# Elastic constant C13 and longitudinal speed of sound of crystals of four elements

For 11 crystals of four elements I calculated the elastic constant C13 and longitudinal speed of sound with SevenNet-l3i5 in SevenNet. The results are in the table that follows.

```
crystal,C13 (GPa),longitudinal speed of sound (km/s)
Hf2TiNb2C5 (R3m),161.45,7.2
Cr2WMoN4 (P3m1),197.07,6.8
FeCo6RuSi8 (R3),142.89,6.6
BaSc2Si2O8 (P-3),46.98,5.6
TiSnPb2O6 (P4/mmm),98.62,5.5
TaMoSiC (R3m),193.52,5.4
KNa2AsO4 (I-42m),32.69,4.7
Sr2Sc2As2C (P-6m2),34.43,4.7
Sr2NiCuAs2 (P-6m2),35.66,4.2
AlInCu2Te4 (I-4),38.15,3.6
Ga2In2Sb3P (R3m),21.76,3.4
```

- No crystal in the table exceeds Cr2WMoN4 in elastic constant C13 (197.07 GPa), and none falls below Ga2In2Sb3P (21.76 GPa).
- The data show a positive link between longitudinal speed of sound and elastic constant C13, although some crystals may not follow it.
- I find that KNa2AsO4 and AlInCu2Te4 break the tendency. KNa2AsO4 has the higher longitudinal speed of sound (4.7 km/s to 3.6 km/s), while its elastic constant C13, 32.69 GPa, is lower than that of AlInCu2Te4, 38.15 GPa.
- FeCo6RuSi8 and TaMoSiC are a second exception: FeCo6RuSi8 has the higher longitudinal speed of sound (6.6 km/s against 5.4 km/s), yet its elastic constant C13 of 142.89 GPa is lower than the 193.52 GPa of TaMoSiC.
- The 3 crystals that contain arsenic have a mean elastic constant C13 of 34.26 GPa. For the others the mean is 112.55 GPa.